Computed Fermi velocity and density of states near the Fermi level of selected elemental crystals

Listed here are 11 elemental crystals with their Fermi velocity and density of states near the Fermi level. I obtained every value from TPSS calculations run in Quantum ESPRESSO. Before these calculations, I relaxed all structures with PBE.

```
crystal   mean Fermi velocity (×10⁵ m/s)  DOS within 0.2 eV of the Fermi level (states/eV per atom)
Pd (fcc)                           2.800                                                       2.19
Ni (hcp)                           1.948                                                       2.05
Ni (fcc)                           2.845                                                       1.63
Fe (fcc)                           3.128                                                       1.09
Ru (hcp)                           6.312                                                       0.84
W (bcc)                            7.848                                                       0.45
Cu (hcp)                           9.741                                                       0.33
Au (hcp)                          12.960                                                       0.30
Cu (fcc)                          10.920                                                       0.30
Ag (bcc)                          13.730                                                       0.29
Zn (hcp)                          14.646                                                       0.20
```

- At the top end of density of states near the Fermi level is Pd with 2.19 states/eV per atom. At the bottom end is Zn with 0.20 states/eV per atom.
- On the whole, the density of states near the Fermi level falls as the Fermi velocity rises, though not for every pair.
- Pd goes against this. Its Fermi velocity is higher than that of Ni (hcp) (2.800 ×10⁵ m/s against 1.948 ×10⁵ m/s), yet its density of states near the Fermi level is higher (2.19 states/eV per atom against 2.05 states/eV per atom).
- Averaged over the 4 crystals that have the fcc structure, the density of states near the Fermi level is 1.30 states/eV per atom. For the rest it is 0.64 states/eV per atom.